A table of point defects in crystals that contain barium with their change in volume per atom and maximum gap near the Fermi level

Below are 9 point defects in crystals that contain barium. Their change in volume per atom and maximum gap near the Fermi level come from PBE calculations carried out in VASP 6.6.1.

| crystal | crystal structure | defect | change in volume (%) | max. gap near the Fermi level (eV) |
|---|---|---|---|---|
| BaLaGaO4 | P2_12_12_1 | Al-doped, cell of 28 atoms | −0.8 | 4.0 |
| BaMgCl2F2 | Cm | Se-doped, cell of 24 atoms | 0.8 | 3.4 |
| Ba2SrTi3O9 | Cm | Ta-doped, cell of 30 atoms | −0.2 | 2.1 |
| BaZrO3 | Cmmm | 8.33% N, +0.8% biaxial strain in the (110) plane | 0.2 | 2.0 |
| Ba3Na2SrLi2H12 | P-4m2 | Mg-doped, cell of 40 atoms | 2.1 | 1.8 |
| Ba2NaLiH6 | Fm-3m | Pb-doped, cell of 40 atoms | 4.4 | 1.4 |
| Ba2ZrPbO6 | P4/mmm | In-doped, cell of 40 atoms | 0.9 | 1.3 |
| Ba2HfS4 | I4/mmm | 10% La | −1.3 | 1.1 |
| Ba2SnS4 | P2_1/c | As-doped, cell of 28 atoms | 0.3 | 0.9 |

No clear link between change in volume per atom and maximum gap near the Fermi level can be seen in these values. Al-doped BaLaGaO4 has the largest maximum gap near the Fermi level in the table, 4.0 eV, and As-doped Ba2SnS4 the smallest, 0.9 eV.